Calculations with PET-OMAD-S in UPET gave the elastic constant C44, elastic constant C33 and bulk modulus of 16 crystals that contain indium. The table below shows the results.

```
crystal      structure  C44 (GPa)  C33 (GPa)  bulk modulus (GPa)
YScIn2N4        P4/mmm     104.96      297.5               168.0
AlIn3N4           P3m1      47.65      263.1               142.8
GaInCu2S4        I-42m      39.45       95.0                78.0
InAsO4          I4_1/a      35.78      161.4               151.2
CuInS2           P-4m2      32.28       89.8                73.0
InAu         NiAs type      30.69      153.2                82.5
InAgAu4             R3      29.41      183.0               137.4
Zn2InAgSe4       I-42m      29.27       76.5                57.6
AlIn4Sb5         I-4m2      28.29       63.0                43.3
CaIn2Sn         P4/mmm      24.19       67.7                44.8
InAgSn            P3m1      22.43       92.1                58.5
GaInS3             R32      20.43      127.9                83.7
Ga3In4Sb7          R3m      20.16       84.2                44.5
AlIn4Sb3As2        R3m      19.75       86.6                46.3
AlIn5Sb4P2        P3m1      18.73       93.7                47.7
InAuTe2            R3m       9.22       64.3                46.4
```

The lowest bulk modulus is found for AlIn4Sb5, with 43.3 GPa. The highest is found for YScIn2N4, with 168.0 GPa. Crystals with a higher elastic constant C33 mostly have a higher bulk modulus as well. Compare Ga3In4Sb7 and InAuTe2. The elastic constant C33 is 84.2 GPa for Ga3In4Sb7 and 64.3 GPa for InAuTe2. The bulk modulus is 44.5 GPa for Ga3In4Sb7 and 46.4 GPa for InAuTe2. So Ga3In4Sb7 has the higher elastic constant C33 but the lower bulk modulus. AlIn4Sb3As2 is another exception. Its elastic constant C33 of 86.6 GPa is higher than that of Zn2InAgSe4 (76.5 GPa), yet its bulk modulus of 46.3 GPa is lower than the 57.6 GPa of Zn2InAgSe4. Averaged over the 4 crystals that contain antimony, the bulk modulus is 45.5 GPa. Averaged over the others, it is 93.7 GPa.